The table lists Young's modulus and mean nearest-neighbour distance for 10 crystals that contain sodium, calculated with vdW-DF-cx in SIESTA.

```json
[
  {"crystal": "Cs2NaYF6 (Fm-3m)", "Young's modulus (GPa)": 48.34, "mean nearest-neighbour distance (Å)": 2.40},
  {"crystal": "Na2BrF (P4/mmm)", "Young's modulus (GPa)": 42.74, "mean nearest-neighbour distance (Å)": 2.77},
  {"crystal": "NaGa2TlTe4 (I422)", "Young's modulus (GPa)": 48.17, "mean nearest-neighbour distance (Å)": 2.87},
  {"crystal": "Na2MgHg (P6_3/mmc)", "Young's modulus (GPa)": 18.40, "mean nearest-neighbour distance (Å)": 2.97},
  {"crystal": "NaBr (rock salt)", "Young's modulus (GPa)": 30.38, "mean nearest-neighbour distance (Å)": 3.00},
  {"crystal": "NaLi2As (Heusler)", "Young's modulus (GPa)": 54.83, "mean nearest-neighbour distance (Å)": 2.81},
  {"crystal": "Na4BrF3 (Pm-3m)", "Young's modulus (GPa)": 48.38, "mean nearest-neighbour distance (Å)": 2.61},
  {"crystal": "NaLi2P (Heusler)", "Young's modulus (GPa)": 68.25, "mean nearest-neighbour distance (Å)": 2.73},
  {"crystal": "Rb2NaYF6 (Fm-3m)", "Young's modulus (GPa)": 55.47, "mean nearest-neighbour distance (Å)": 2.38},
  {"crystal": "KNaAl2Te4 (I422)", "Young's modulus (GPa)": 37.17, "mean nearest-neighbour distance (Å)": 2.88}
]
```

The mean nearest-neighbour distance ranges from 2.38 Å for Rb2NaYF6 to 3.00 Å for NaBr. Where the mean nearest-neighbour distance is larger, the Young's modulus is lower in most cases. NaLi2As and Cs2NaYF6 run against this: NaLi2As has the larger mean nearest-neighbour distance (2.81 Å against 2.40 Å), yet its Young's modulus is higher, 54.83 GPa against 48.34 GPa.